### A table of computed volume per atom and minimum direct gap for crystals of space group P6_3mc that contain oxygen

Using PBE in VASP 6.6.1, we computed the volume per atom and minimum direct gap of 11 crystals of space group P6_3mc that contain oxygen. The table summarizes these results. We list the mean atomic mass for reference. It derives from the formula, not from the calculations.

```
crystal   volume per atom (Å³)  minimum direct gap (eV)  mean atomic mass (u)
AlBiO4                    26.3                     0.58                    50
Mg2Ge3O8                  10.7                     2.56                    30
SnSiO4                    22.8                     2.77                    35
Mg2SiO4                   10.9                     2.78                    20
Mg2Ti3O8                  11.2                     2.78                    25
Ba3GaPO7                  18.5                     3.37                    52
MgO                       12.2                     3.46                    20
TiSiO4                    20.9                     4.00                    23
Li6MgO4                    9.3                     4.34                    12
HfSiO4                    23.3                     4.79                    45
ZrSiO4                    23.8                     4.89                    31
```

Knowing the mean atomic mass of a crystal here does not indicate its minimum direct gap in any clear way.

The volumes here come from PBE, which usually overestimates them slightly. As a result, densities are slightly underestimated.